The following table contains the change in volume per atom and distance to the site's neighbours of 10 point defects in crystals that contain silicon. These values were obtained by calculation with PBEsol, run in the unnamed code.

| crystal | crystal structure | defect | change in volume (%) | mean distance to neighbours (Å) |
|---|---|---|---|---|
| Cr3Si | Pm-3n | Sb-doped, cell of 32 atoms | 3.026 | 2.69 |
| Si11Pb | P3m1 | B-doped, cell of 48 atoms | −1.743 | 2.10 |
| CdSiP2 | I-42d | W-doped, cell of 32 atoms | −1.113 | 2.34 |
| Ti3WSi8 | Amm2 | Ni-doped, cell of 36 atoms | −0.789 | 2.48 |
| Si5Sn3 | Pmm2 | As-doped, cell of 32 atoms | −1.458 | 2.46 |
| WSi2 | P6_222 | 5.56% Sn | 2.552 | 2.71 |
| Si | diamond | Cd-doped, cell of 54 atoms | 0.790 | 2.50 |
| Si3Ge11 | Cm | In-doped, cell of 28 atoms | 1.523 | 2.59 |
| HfSiC2 | P6_3mc | Ga-doped, +0.8% biaxial strain in the (0001) plane, cell of 32 atoms | 0.263 | 2.09 |
| SiGe3 | Pmn2_1 | In-doped, cell of 32 atoms | 1.772 | 2.57 |

No crystal in the table exceeded WSi2 with 5.56% Sn in distance to the site's neighbours (2.71 Å), and none fell below Ga-doped HfSiC2 (2.09 Å). The table showed a tendency for the change in volume per atom to be larger in crystals where the distance to the site's neighbours was larger. Compared with Ga-doped HfSiC2, As-doped Si5Sn3 had a larger distance to the site's neighbours, 2.46 Å against 2.09 Å, and yet a smaller change in volume per atom, −1.458 % against 0.263 %, contrary to the tendency. For B-doped Si11Pb and Ga-doped HfSiC2, the distance to the site's neighbours was close (2.10 Å and 2.09 Å), whereas the change in volume per atom was not: −1.743 % for B-doped Si11Pb and 0.263 % for Ga-doped HfSiC2.